This table gives calculated values of the mean nearest-neighbour distance and surface energy for 11 films with (001) faces, obtained with EAM in LAMMPS.

| crystal | crystal structure | film | mean nearest-neighbour distance (Å) | surface energy (J/m²) |
|---|---|---|---|---|
| NiCu(001) | C2/m | 17.0 Å | 2.49 | 1.734 |
| W2Mo(001) | I4/mmm | 14.2 Å | 2.73 | 3.211 |
| Ag(001) | fcc | 6.2 Å | 2.86 | 0.702 |
| Ni2Cu3(001) | C2/m | 5.3 Å | 2.49 | 2.860 |
| NiPd(001) | C2/m | 17.3 Å | 2.56 | 1.814 |
| Ta(001) | bcc | 16.6 Å | 2.84 | 2.279 |
| Cu(001) | fcc | 19.6 Å | 2.55 | 1.288 |
| Au(001) | fcc | 4.2 Å | 2.71 | 1.473 |
| Pt(001) | fcc | 13.7 Å | 2.72 | 1.651 |
| Pd(001) | fcc | 13.7 Å | 2.73 | 1.628 |
| Al2Cu(001) | Immm | 8.3 Å | 2.61 | 1.114 |

Knowing the mean nearest-neighbour distance of a crystal in this table does not allow a useful estimate of its surface energy.